# Calculated shear modulus and bulk modulus for crystals that contain phosphorus

The following table gathers the shear modulus and bulk modulus of 12 crystals that contain phosphorus. All values come from calculations with PET-OMAD-S, carried out in UPET.

```
crystal               shear modulus (GPa)  bulk modulus (GPa)
BaGaCuP2 (I-4m2)                    27.67               61.28
Al2PN (Cm)                          59.58              111.44
AlIn3Sb2P2 (Pmm2)                   23.49               54.46
MgSiAsP (I2_12_12_1)                25.97               66.01
Mg6AsP2Br3 (R32)                    15.36               44.38
GaIn2P3 (I-4m2)                     34.20               69.01
Ta2ReMoP4 (Pmm2)                   109.03              216.81
In5AsP2N2 (I-4m2)                   33.00               81.83
In3B3As2P4 (Cm)                     42.93               80.46
CsKSn2P2 (P3m1)                     15.44               28.19
AlGa3Bi3P (Cm)                      20.91               46.21
Al2In3AsPN3 (Pm)                    34.66               88.26
```

Of the crystals in the table, Ta2ReMoP4 has the highest bulk modulus, 216.81 GPa, and CsKSn2P2 the lowest, 28.19 GPa. We can see a general tendency here: where the shear modulus is higher, the bulk modulus is mostly higher as well. BaGaCuP2 is one case that doesn't fit. Its shear modulus of 27.67 GPa is higher than the 25.97 GPa of MgSiAsP. Its bulk modulus of 61.28 GPa is lower than the 66.01 GPa of MgSiAsP.